In the following table you will find 17 point defects in crystals that contain antimony together with their maximum shift of a host atom and outward shift of the neighbours. All of these numbers were calculated with PBE+D3(BJ) in VASP 6.6.1.

```
crystal       crystal structure                                                                         defect  max. shift of a host atom (Å)  mean outward shift of neighbours (Å)
BiSbTe2                    P3m1                                     Sb vacancy (site 3 of 3), cell of 35 atoms                          0.140                                 -0.13
Sb6Te6Se2S                   Cm                              Sb-on-Te antisite (site 1 of 4), cell of 30 atoms                          0.113                                 -0.10
InBi2SbTe6                  R3m                                     Te vacancy (site 1 of 6), cell of 29 atoms                          0.298                                  0.29
Bi3SbTe5Se                   Cm                              Se-on-Te antisite (site 2 of 5), cell of 30 atoms                          0.109                                 -0.08
BiSb3Te6                    R3m                                     Te vacancy (site 2 of 6), cell of 29 atoms                          0.159                                 -0.15
BiSb3Te3Se3                 R3m                             Sb-on-Se antisite (next to 3 Sb), cell of 30 atoms                          0.081                                 -0.01
Sb4SeS5                      Cm                                     Sb vacancy (site 4 of 4), cell of 29 atoms                          0.171                                  0.02
Bi3Sb3Te4Se2               P3m1                                     Sb vacancy (site 1 of 3), cell of 35 atoms                          0.220                                  0.08
Bi2SbTe3                   P3m1                              Sb-on-Bi antisite (site 2 of 4), cell of 36 atoms                          0.058                                 -0.05
BiSb3Se6                    R3m                              Bi-on-Sb antisite (site 3 of 3), cell of 30 atoms                          0.088                                  0.06
Sb2TeSe                    P3m1                                     Se vacancy (site 3 of 3), cell of 35 atoms                          0.353                                 -0.16
ScSb3Te2Se4                 R3m                                     Sb vacancy (site 2 of 3), cell of 29 atoms                          0.263                                 -0.14
BiSbTe2S                    R3m                                            Sb-on-Bi antisite, cell of 35 atoms                          0.079                                 -0.05
BiSb3Te4Se2                 R3m                              Bi-on-Se antisite (6-fold site), cell of 30 atoms                          0.134                                  0.08
BiSbTe2Se                   R3m  Bi-on-Sb antisite, +2.4% biaxial strain in the (0001) plane, cell of 35 atoms                          0.078                                  0.05
InSbTe2Se                   R3m                                            Te-on-In antisite, cell of 35 atoms                          0.101                                  0.08
Sb2Se3                     R-3m                              Sb-on-Se antisite (6-fold site), cell of 35 atoms                          0.133                                  0.02
```

In this table I see no clear relation between the maximum shift of a host atom and the outward shift of the neighbours. Of all the crystals here, the Te vacancy in InBi2SbTe6 has the largest outward shift of the neighbours (0.29 Å), while the Se vacancy in Sb2TeSe has the smallest (-0.16 Å).